**Films with (110) faces compared by work function and density of states near the Fermi level**

The table lists work function and density of states near the Fermi level for 8 films with (110) faces, calculated with RPBE in VASP 6.6.1. Before the property calculations, each structure was relaxed with PBE.

| crystal | crystal structure | film | work function (eV) | DOS within 0.2 eV of the Fermi level (states/eV per atom) |
|---|---|---|---|---|
| InTe(110) | rock salt | 20.0 Å | 4.21 | 0.5 |
| WMoN(110) | P2/m | 9.9 Å | 3.93 | 0.6 |
| ZrHfCN(110) | P4/mmm | 9.2 Å | 2.81 | 0.2 |
| ZrTiSi4(110) | F222 | 4.3 Å | 3.45 | 0.4 |
| AuPd(110) | P4/nmm | 8.1 Å | 5.03 | 1.0 |
| Zr2CN(110) | P4/mmm | 9.3 Å | 2.81 | 0.2 |
| MnAlAu2(110) | Heusler | 9.0 Å | 4.46 | 0.5 |
| ScN(110) | rock salt | 8.0 Å | 2.99 | 0.1 |

Averaged over the 4 crystals that contain nitrogen, the work function is 3.14 eV, against 4.29 eV for the rest. In this table, a higher density of states near the Fermi level usually comes with a larger work function. An exception: WMoN(110) has a higher density of states near the Fermi level than MnAlAu2(110) (0.6 states/eV per atom against 0.5 states/eV per atom), yet its work function is smaller (3.93 eV against 4.46 eV).